What follows are the calculated minimum optical phonon frequency, formation energy and maximum zone-centre phonon frequency without LO shift of 9 crystals that contain scandium. The method was MACE-MPA-0+D3(BJ), and the program was MACE.

| crystal | min. optical phonon at Γ (cm⁻¹) | formation energy (eV/atom) | max. phonon at Γ, no LO shift (cm⁻¹) |
|---|---|---|---|
| LaY2ScO6 (Cm) | -35 | -3.678 | 586 |
| LiScO2 (P4_12_12) | 39 | -3.025 | 630 |
| ScZnAlO4 (Imma) | 125 | -2.920 | 671 |
| ScTaPb2O6 (P4/mmm) | -129 | -2.543 | 754 |
| Y3Sc4N7 (R-3m) | 85 | -1.971 | 626 |
| Sc3Al4GaN8 (Cm) | 111 | -1.458 | 746 |
| ScNbBr2N2 (Pmm2) | -181 | -1.458 | 540 |
| ScAlB2N4 (P-42m) | 245 | -0.956 | 889 |
| ScGaIn2Sb4 (P3m1) | 16 | -0.117 | 215 |

In this table, the formation energy and the minimum optical phonon frequency show no clear relation. The formation energy spans a range from -3.678 eV/atom for LaY2ScO6 to -0.117 eV/atom for ScGaIn2Sb4. Any negative value in the phonon table is an imaginary frequency in disguise. A structure with such a frequency is not stable in the form shown.